### Computed mean nearest-neighbour distance, work function and surface energy of films with (0001) faces that contain silicon

Calculations with PBE in VASP 6.6.1 gave mean nearest-neighbour distance, work function and surface energy for 9 films with (0001) faces that contain silicon. The table collects the results.

```
crystal         crystal structure    film  mean nearest-neighbour distance (Å)  work function (eV)  surface energy (J/m²)
ZnIr2Si2(0001)              P-3m1  11.0 Å                                2.433               5.059                    1.3
WSi2(0001)                 P6_222  11.1 Å                                2.506               4.325                    1.9
MoSi2(0001)                P6_222   8.8 Å                                2.502               4.181                    2.0
NbSi2(0001)                P6_222  11.0 Å                                2.590               4.066                    2.3
AlCo2Si2(0001)              P-3m1  18.5 Å                                2.307               4.907                    1.6
TaSi2(0001)                P6_422   4.4 Å                                2.574               4.348                    2.1
GaMoSi(0001)               P3_212   8.8 Å                                2.567               4.081                    1.9
Pt2Si3(0001)             P6_3/mmc   6.0 Å                                2.423               4.252                    1.2
VSi2(0001)                 P6_222  10.6 Å                                2.484               4.155                    2.2
```

At 2.3 J/m², NbSi2(0001) has the highest surface energy in the table. At the other end stands Pt2Si3(0001), with 1.2 J/m². A higher surface energy mostly goes with a larger mean nearest-neighbour distance. This is a tendency, not a strict rule. The tendency fails for VSi2(0001) and GaMoSi(0001). The surface energy is 2.2 J/m² for VSi2(0001) and 1.9 J/m² for GaMoSi(0001). The mean nearest-neighbour distance is 2.484 Å for VSi2(0001) and 2.567 Å for GaMoSi(0001), so that of VSi2(0001) is smaller.